Crystals of space group I-4 compared by static permittivity, elastic constant C44, refractive index and bulk modulus

For 12 crystals of space group I-4 we computed the static permittivity, elastic constant C44, refractive index and bulk modulus at the r2SCAN level in the unnamed code. The results are given in the following table.

\begin{tabular}{lrrrr}
\hline
crystal & static relative permittivity & C44 (GPa) & long-wavelength refractive index & bulk modulus (GPa) \\
\hline
AlPO4 & 3.7 & 17 & 1.45 & 21.3 \\
GaPO4 & 4.5 & 20 & 1.54 & 26.2 \\
BPO4 & 4.8 & 71 & 1.59 & 64.2 \\
AlGaAg2S4 & 8.3 & 24 & 2.39 & 69.4 \\
ZnAl2Se4 & 8.3 & 39 & 2.37 & 44.8 \\
InPS4 & 8.5 & 20 & 2.26 & 22.1 \\
MgGa2Se4 & 8.7 & 32 & 2.41 & 38.0 \\
ZnAlGaSe4 & 9.0 & 38 & 2.48 & 44.4 \\
Al5AsP4 & 9.6 & 65 & 2.74 & 87.5 \\
Al5AsN4 & 10.0 & 145 & 2.36 & 166.8 \\
ZnIn2Se4 & 10.1 & 26 & 2.60 & 35.1 \\
Al5Sb4As & 11.4 & 44 & 3.15 & 59.1 \\
\hline
\end{tabular}

Of all the crystals listed, Al5AsN4 has the highest bulk modulus at 166.8 GPa, while AlPO4 has the lowest at 21.3 GPa. Crystals with a higher elastic constant C44 tend to have a higher bulk modulus as well, though not in every case.

For ZnAl2Se4 against AlGaAg2S4 it works the other way: the higher elastic constant C44 belongs to ZnAl2Se4 (39 GPa against 24 GPa), but the bulk modulus of ZnAl2Se4 is lower (44.8 GPa against 69.4 GPa). We can follow one group of the periodic table in the series BPO4 64.2 GPa, AlPO4 21.3 GPa, GaPO4 26.2 GPa. The bulk modulus shows no steady trend along it.